### Point defects in crystals that contain oxygen and their calculated maximum atomic spin moment, substitution energy, change in volume per atom and gap between filled and empty levels

All values of maximum atomic spin moment, substitution energy, change in volume per atom and gap between filled and empty levels in the table refer to 13 point defects in crystals that contain oxygen and were computed with the unnamed code at the PBEsol level.

```
crystal,crystal structure,defect,max. spin moment of an atom (μB),substitution energy (eV),change in volume (%),gap between filled and empty levels (eV)
Sc2Ge2O7,C2/m,"Bi-doped, cell of 33 atoms",0.2,3.96,2.076,0.413
SrTiO3,I4/mcm,"Ru-doped, cell of 40 atoms",1.1,6.78,0.097,0.000
ZrO2,P4_2/nmc,"Ru-doped, cell of 48 atoms",1.2,9.05,0.810,0.209
Al3GaO6,Cm,"Zn-doped, cell of 30 atoms",0.1,6.06,1.891,0.000
TiNiO3,R-3,"In-doped, cell of 40 atoms",1.4,-1.22,2.365,0.000
InBiO3,R3c,"Ti-doped, cell of 40 atoms",0.5,-2.79,-2.666,0.000
Y2O3,C2/m,"Si-doped, cell of 45 atoms",0.7,10.14,2.876,0.362
SiO2,P4_2/mnm,"Re-doped, cell of 48 atoms",0.5,6.47,2.503,0.218
SiGeSn2O8,P2,"In-doped, cell of 48 atoms",0.1,3.06,2.414,0.000
YTaO4,P2/c,"Sn-doped, cell of 24 atoms",0.2,6.79,0.631,0.015
Ge2SnO6,C2,"Ag-doped, cell of 36 atoms",0.2,7.29,-0.979,0.410
SrO2,Cmcm,"La-doped, cell of 36 atoms",0.5,-1.64,0.216,0.947
Li2O,Pnma,"Ni-doped, cell of 48 atoms",0.9,3.81,0.857,0.707
```

Although Ru-doped SrTiO3 and Sn-doped YTaO4 have nearly the same substitution energy (6.78 eV and 6.79 eV), their maximum atomic spin moments differ clearly, at 1.1 μB and 0.2 μB. Comparing the substitution energy with the maximum atomic spin moment, we find no clear trend in this table. Averaged over the 3 crystals that contain germanium, the maximum atomic spin moment is 0.2 μB, compared with 0.7 μB for the others. The defects are neutral. Their energies refer to the exchange of atoms with the pure elements.